The table below lists the band gap on the k-point mesh and maximum atomic spin moment of 9 crystals of three elements, calculated with r2SCAN in VASP 6.6.1. The starting point for these calculations was a set of structures already relaxed with PBE+U. Zero stands for any gap under 0.1 eV.

| crystal | gap on the k-point mesh (eV) | max. spin moment of an atom (μB) |
|---|---|---|
| VSn2O4 (P4_2/mbc) | 0.56 | 1.08 |
| V2CdF12 (I-42d) | 3.20 | 0.00 |
| Mn7ZnO12 (R-3) | 0.00 | 3.85 |
| MnSbO3 (C2/m) | 0.00 | 3.90 |
| Mn2CuF6 (P4_2/mnm) | 0.00 | 4.56 |
| FeReO5 (P4/n) | 0.81 | 4.00 |
| Mn4NiO5 (Amm2) | 0.00 | 4.50 |
| K3CoO3 (C2/m) | 1.01 | 2.86 |
| NiAuF3 (R-3) | 0.24 | 1.74 |

The table suggests that the maximum atomic spin moment generally runs against the band gap on the k-point mesh: crystals whose band gap on the k-point mesh is larger mostly have a maximum atomic spin moment that is smaller. The tendency does not hold for FeReO5 and Mn7ZnO12. With a larger band gap on the k-point mesh (0.81 eV against 0.00 eV), FeReO5 still has a larger maximum atomic spin moment (4.00 μB against 3.85 μB). If we separate out the 4 crystals that contain manganese, their mean maximum atomic spin moment comes to 4.20 μB, compared with 1.94 μB for the others.